For each of 9 crystals of space group P-6m2, the table gives the formation energy and volume per atom, computed with PBEsol using the VASP 6.6.1 code.

| crystal | formation energy (eV/atom) | volume per atom (Å³) |
|---|---|---|
| Cu3BiP | 0.2782 | 19.31 |
| La2TiMoN4 | -1.1838 | 12.55 |
| ScV2N2Cl | -1.2230 | 11.94 |
| Si5C | 0.2735 | 16.51 |
| Pd3Si2 | -0.4306 | 15.16 |
| HfRu5N6 | 0.2977 | 13.26 |
| MgTaInC | -0.1186 | 16.16 |
| BaLu2Ta | 0.4485 | 27.73 |
| Ag6AsN | 0.5483 | 16.47 |

Of all the crystals here, Ag6AsN has the highest formation energy, at 0.5483 eV/atom, and ScV2N2Cl the lowest formation energy, at -1.2230 eV/atom. A higher formation energy tends to go with a larger volume per atom in this table. The comparison of HfRu5N6 with Si5C goes against the trend. With 0.2977 eV/atom to 0.2735 eV/atom, HfRu5N6 has the higher formation energy, but with 13.26 Å³ to 16.51 Å³, its volume per atom is the smaller of the two. Another pair that goes against the trend is Ag6AsN and Cu3BiP. Although Ag6AsN has a higher formation energy (0.5483 eV/atom, against 0.2782 eV/atom for Cu3BiP), its volume per atom is smaller: 16.47 Å³ as opposed to 19.31 Å³.